## Maximum atomic spin moments of crystals of space group Pmc2_1

We calculate the maximum atomic spin moments of 6 crystals of space group Pmc2_1 with r2SCAN, running VASP 6.6.1, and collect the results in this table. Before these calculations, we relax all crystal structures with PBEsol. Unlike the other columns, the mean atomic mass follows from the formula rather than from the calculations.

```
crystal	max. spin moment of an atom (μB)	mean atomic mass (u)
Mg3NiSi2O8	1.712	22.55
Mg3CoSi2O8	2.718	22.57
MnFeB2	2.376	33.10
FeCoB2	1.473	34.10
Co4SiGe	1.096	56.07
Co4GeSn	1.252	71.18
```

The data show a tendency for the maximum atomic spin moment to fall as the mean atomic mass rises, so crystals with a higher mean atomic mass mostly show a smaller maximum atomic spin moment. Mg3CoSi2O8 breaks the pattern relative to Mg3NiSi2O8. Its mean atomic mass is higher (22.57 u against 22.55 u), while its maximum atomic spin moment is larger (2.718 μB against 1.712 μB). Nearly equal mean atomic masses (22.55 u for Mg3NiSi2O8, 22.57 u for Mg3CoSi2O8) go with clearly different maximum atomic spin moments (1.712 μB and 2.718 μB). The maximum atomic spin moment ranges from 1.096 μB for Co4SiGe to 2.718 μB for Mg3CoSi2O8.